Computed band gaps of crystals of space group Cm that contain oxygen

The table lists the band gaps of 14 crystals of space group Cm that contain oxygen, calculated at the HSE06@PBE level with GPAW. Prior to these calculations, all structures had been relaxed using PBE. The mean atomic mass listed in the table is derived from the composition rather than from the calculations.

```
crystal,mean atomic mass (u),band gap (eV)
Tl6SbPO6,105.4,1.06
MgCd2O3,49.5,1.87
Zn4B3SbO10,32.0,3.37
ZrHfPb2O6,78.0,4.10
GaIn3O6,51.0,2.30
Cd4B3SbO10,42.4,2.80
Mg3ZnO4,25.3,4.21
Hg4B3SbO10,62.0,2.65
Y2GeSnO7,43.7,5.01
Mg2ZnCd3O6,45.6,2.08
Na3LiC2O6,16.3,5.62
YAl3O6,26.6,5.64
MgCdSn2O6,47.0,2.69
Y4S5O,53.2,2.96
```

The band gap ranges from 1.06 eV for Tl6SbPO6 to 5.64 eV for YAl3O6. The band gap generally runs counter to the mean atomic mass, being smaller in crystals whose mean atomic mass is higher. One departure from the trend concerns ZrHfPb2O6 and Mg2ZnCd3O6: the mean atomic mass of ZrHfPb2O6 is higher (78.0 u versus 45.6 u), yet its band gap (4.10 eV) is larger than that of Mg2ZnCd3O6 (2.08 eV). For Zn4B3SbO10 3.37 eV, Cd4B3SbO10 2.80 eV, Hg4B3SbO10 2.65 eV, the band gap decreases consistently as the varied element moves down its group.